## Calculated volume per atom, elastic constant C33 and elastic constant C11 of crystals of space group P4/mmm

Each row of the table below is one of 15 crystals of space group P4/mmm. The columns give the volume per atom, elastic constant C33 and elastic constant C11, which we calculated with PBEsol in VASP.

\begin{tabular}{lrrr}
\hline
crystal & volume per atom (Å³) & C33 (GPa) & C11 (GPa) \\
\hline
HfMoC2 & 11.073 & 679 & 538.7 \\
BaCaTi2O6 & 11.998 & 334 & 327.7 \\
Al3Co2Ir & 12.015 & 354 & 326.6 \\
BaTi2SnO6 & 12.268 & 321 & 312.4 \\
Li5MoP2N & 12.303 & 315 & 132.4 \\
NaAgF2 & 13.894 & 103 & 77.9 \\
NiIrSi4 & 14.119 & 244 & 265.6 \\
ZnNiAu2 & 14.379 & 204 & 231.4 \\
SrAgO2 & 14.550 & 139 & 280.9 \\
CuPd2Sn & 15.081 & 220 & 214.3 \\
HfZn2Ge & 15.805 & 158 & 203.7 \\
Ag2ClF & 17.326 & 121 & 67.9 \\
Mg4GeSn & 23.434 & 91 & 87.8 \\
RbAu3IBrCl2 & 26.882 & 21 & 111.7 \\
Rb2PdBr4 & 36.332 & 19 & 21.0 \\
\hline
\end{tabular}

When we sorted the crystals by elastic constant C33, the volume per atom mostly went the other way: where the elastic constant C33 was higher, the volume per atom was usually smaller. The trend breaks for CuPd2Sn and NaAgF2. Although the elastic constant C33 of CuPd2Sn is higher (220 GPa, compared with 103 GPa for NaAgF2), the volume per atom of CuPd2Sn is larger (15.081 Å³, compared with 13.894 Å³). Looking down the volume per atom column, we found the largest value for Rb2PdBr4 (36.332 Å³) and the smallest for HfMoC2 (11.073 Å³).